# Ionisation energy and band gap for a set of films with (110) faces that contain hydrogen

For 7 films with (110) faces that contain hydrogen, the table gives the ionisation energy and band gap as calculated with r2SCAN in VASP 6.6.1. The crystal structures had been relaxed with PBEsol beforehand.

| crystal | crystal structure | film | ionisation energy (eV) | band gap (eV) |
|---|---|---|---|---|
| BaAlAgH6(110) | F-43m | 10.8 Å | 4.628 | 1.014 |
| CaH2(110) | fluorite | 11.4 Å | 3.134 | 1.180 |
| Ba2PtH6(110) | Cmce | 10.9 Å | 3.787 | 2.349 |
| YbH2(110) | Pnma | 7.4 Å | 4.867 | 3.257 |
| KHS(110) | P2_1/m | 9.5 Å | 4.814 | 3.872 |
| CaHF(110) | half-Heusler | 11.5 Å | 5.092 | 4.560 |
| Li3Al3H2F10(110) | – | 9 Å, H at the surface | 7.957 | 6.342 |

In the table, Li3Al3H2F10(110) has the largest band gap, at 6.342 eV, and BaAlAgH6(110) has the smallest band gap, at 1.014 eV. In most cases, a crystal whose ionisation energy is higher also has a larger band gap. An exception: BaAlAgH6(110), with a higher ionisation energy than CaH2(110) (4.628 eV against 3.134 eV), has a band gap of 1.014 eV, which is smaller than the 1.180 eV of CaH2(110).